Calculated with MACE-MPA-0 in MACE 0.3.16, the mean nearest-neighbour distance, density and maximum zone-centre phonon frequency without LO shift of 13 crystals that contain ruthenium are collected in the table below.

| crystal | mean nearest-neighbour distance (Å) | density (g/cm³) | max. phonon at Γ, no LO shift (cm⁻¹) |
|---|---|---|---|
| Ta3Ru2W (P4/mmm) | 2.76 | 15.667 | 179.21 |
| PtRu3 (Cu3Au type) | 2.72 | 14.553 | 152.11 |
| NiRu (R-3m) | 2.59 | 10.534 | 173.63 |
| Cu2Ru3 (P-3m1) | 2.44 | 9.933 | 258.89 |
| ZnCoRuGe (F-43m) | 2.56 | 9.536 | 204.62 |
| HfRuPb2O6 (P4mm) | 2.14 | 9.513 | 720.37 |
| YAlRu3Si (P6_3/mmc) | 2.58 | 7.485 | 365.63 |
| La2AlRuO6 (R-3) | 2.03 | 6.959 | 614.08 |
| LaTiRu2O6 (R3) | 2.05 | 6.663 | 555.64 |
| Al2Ru (Fddd) | 2.58 | 6.205 | 376.80 |
| Ca2TaRuO6 (I4/m) | 2.09 | 6.190 | 787.42 |
| BaSrTiRuO6 (F-43m) | 2.16 | 6.070 | 718.98 |
| FeRuSb2O6 (Pmm2) | 1.97 | 5.930 | 679.70 |

As the density increases, the maximum zone-centre phonon frequency without LO shift mostly decreases. HfRuPb2O6 and Al2Ru run against this tendency: HfRuPb2O6 has the higher density (9.513 g/cm³ against 6.205 g/cm³), yet its maximum zone-centre phonon frequency without LO shift is higher, 720.37 cm⁻¹ against 376.80 cm⁻¹. Of all entries, Ta3Ru2W reaches the highest density (15.667 g/cm³) and FeRuSb2O6 the lowest (5.930 g/cm³).